Crystals that contain zirconium: density of states near the Fermi level and elastic constant C11

The table lists density of states near the Fermi level and elastic constant C11 for 12 crystals that contain zirconium. All values were calculated with PBEsol in VASP 6.6.1.

| crystal | structure | DOS within 0.2 eV of the Fermi level (states/eV per atom) | C11 (GPa) |
|---|---|---|---|
| Zr3HfN4 | Pm-3m | 0.32 | 613.4 |
| Zr4TaC5 | I4/mmm | 0.20 | 497.8 |
| ZrPt3 | Cu3Au type | 0.16 | 378.7 |
| ZrGe | rock salt | 0.25 | 289.4 |
| BaNaZr2O6 | P4/mmm | 0.59 | 251.8 |
| ZrZn2Ga | P4/mmm | 0.31 | 199.8 |
| ZrAl2Cu | P4/nmm | 0.42 | 192.4 |
| ZrAl3 | Cu3Au type | 0.44 | 189.4 |
| ZrNb2 | cubic Laves | 1.78 | 185.1 |
| Zr3Ga | Cu3Au type | 0.70 | 157.1 |
| ZrCd3 | Cu3Au type | 0.79 | 114.9 |
| ZrIn3 | Cu3Au type | 0.57 | 102.0 |

Zr3HfN4 has the highest elastic constant C11 in the table, 613.4 GPa. The lowest elastic constant C11 belongs to ZrIn3, with 102.0 GPa. Crystals with a higher elastic constant C11 mostly have a lower density of states near the Fermi level. ZrNb2 and ZrIn3 break the trend. The elastic constant C11 is higher for ZrNb2 (185.1 GPa) than for ZrIn3 (102.0 GPa). The density of states near the Fermi level is higher for ZrNb2 (1.78 states/eV per atom) than for ZrIn3 (0.57 states/eV per atom).